Reading a table of oxygen vacancies: defect formation energy and outward shift of the neighbours

The defect formation energy and outward shift of the neighbours of 10 oxygen vacancies appear in the table that follows. They come from calculations with SevenNet-l3i5, carried out in SevenNet 0.13.0.

\begin{tabular}{lrrrr}
\hline
crystal & crystal structure & defect & defect formation energy (eV) & mean outward shift of neighbours (Å) \\
\hline
NaGdO2 & I4\_1/amd & O vacancy, cell of 31 atoms & 6.85 & 0.01 \\
MgZnO2 & R-3m & O vacancy (next to 6 Mg), cell of 31 atoms & 6.61 & 0.03 \\
Y2TaNbO8 & P2 & O vacancy (site 3 of 4), cell of 23 atoms & 6.55 & 0.15 \\
Zr2HfTiO8 & I-4 & O vacancy (3-fold site), cell of 23 atoms & 5.88 & 0.00 \\
ZrHfTi2O8 & I-4 & O vacancy (site 2 of 2), cell of 23 atoms & 5.48 & -0.09 \\
K2TaNbO6 & P4/mmm & O vacancy (next to 2 Nb), cell of 29 atoms & 4.83 & 0.14 \\
MgZn3O4 & Amm2 & O vacancy (next to 1 Mg and 3 Zn), cell of 31 atoms & 4.50 & -0.17 \\
Zn4S3O & P-43m & O vacancy, cell of 31 atoms & 4.41 & -0.01 \\
NaCuO & I4/mmm & O vacancy, cell of 35 atoms & 4.14 & -0.11 \\
CsLiH4SO5 & Cm & O vacancy (site 3 of 4), cell of 23 atoms & 3.73 & -0.79 \\
\hline
\end{tabular}

At one end of the range of defect formation energies stands the O vacancy in NaGdO2, with 6.85 eV. At the other end is the O vacancy in CsLiH4SO5, with 3.73 eV. Crystals with a larger outward shift of the neighbours tend, on the whole, to have a higher defect formation energy as well. Compare the O vacancy in Y2TaNbO8 with the O vacancy in NaGdO2. The outward shift of the neighbours of the O vacancy in Y2TaNbO8 is larger (0.15 Å against 0.01 Å), while its defect formation energy is lower (6.55 eV against 6.85 eV).